Crystals that contain niobium, with computed effective electron mass and effective hole mass

The following values of effective electron mass and effective hole mass were computed for 7 crystals that contain niobium. All calculations were performed with optB88-vdW in VASP. The calculations were performed on structures previously relaxed with PBEsol.

```
crystal        structure  electron mass (mₑ)  hole mass (mₑ)
Li4TaNb2BiO12         R3               2.407             2.6
NbBiO4              Cmmm               0.566             0.4
LaNbSn2O6          Fm-3m               0.273             0.5
NbCu3S4            P-43m               1.222             0.8
TaNbAs2O8             Pm               1.601             2.1
LaNbPb2O6          Fm-3m               0.291             0.6
NaNbS2          P6_3/mmc               0.561             0.7
```

At one end of the range lies Li4TaNb2BiO12, whose effective electron mass of 2.407 mₑ is the largest in the table. At the other end lies LaNbSn2O6, with 0.273 mₑ. Crystals with a larger effective electron mass are generally found to have a larger effective hole mass as well, although the trend is not followed in every case. Exceptions do occur. For NbBiO4, an effective electron mass of 0.566 mₑ is found together with an effective hole mass of 0.4 mₑ, and for LaNbPb2O6, an effective electron mass of 0.291 mₑ together with an effective hole mass of 0.6 mₑ. Thus NbBiO4 has the larger effective electron mass, but its effective hole mass is smaller. Calculations of this kind do not show whether all of these crystals can be made, and some of them exist only on paper.